Outward shift of the neighbours and maximum shift of a host atom of point defects in crystals that contain aluminium, as calculated

The table below lists 11 point defects in crystals that contain aluminium with their outward shift of the neighbours and maximum shift of a host atom. All of these values come from PBEsol calculations run in VASP 6.6.1.

| crystal | crystal structure | defect | mean outward shift of neighbours (Å) | max. shift of a host atom (Å) |
|---|---|---|---|---|
| AlInAs2 | Pmn2_1 | Al-on-In antisite, cell of 32 atoms | -0.14 | 0.146 |
| TiNbAl6 | Cmmm | Nb vacancy, cell of 31 atoms | -0.02 | 0.123 |
| GaAlN2 | P4/mmm | N vacancy (next to 2 Al and 4 Ga), +0.8% biaxial strain in the (001) plane, cell of 31 atoms | 0.01 | 0.102 |
| GaAlSb2 | P3m1 | Sb-on-Ga antisite (site 2 of 3), cell of 36 atoms | 0.27 | 0.280 |
| Al3NiRh2 | P-3m1 | Ni-on-Rh antisite, cell of 36 atoms | -0.05 | 0.070 |
| AlAgO2 | P6_3/mmc | Ag vacancy, cell of 31 atoms | 0.03 | 0.046 |
| AlGaInN3 | P3m1 | N vacancy (next to 1 Ga and 3 In), cell of 35 atoms | -0.09 | 0.164 |
| AlInCu2O4 | P-3m1 | O vacancy (next to 1 Cu), cell of 31 atoms | -0.25 | 0.248 |
| AlIn2Sb2P | P3m1 | In-on-Al antisite, cell of 24 atoms | 0.13 | 0.161 |
| Al3Sb2As | Imm2 | As-on-Sb antisite, cell of 30 atoms | -0.15 | 0.155 |
| Ba3NbAlO7 | I4mm | O vacancy (site 5 of 5), cell of 23 atoms | 0.16 | 0.160 |

The maximum shift of a host atom is largest for the Sb-on-Ga antisite in GaAlSb2 (0.280 Å) and smallest for the Ag vacancy in AlAgO2 (0.046 Å). If you look for a relation between the outward shift of the neighbours and the maximum shift of a host atom here, you won't find a clear one. If we split the table, the 3 crystals that contain antimony average 0.199 Å in maximum shift of a host atom, and the others average 0.132 Å.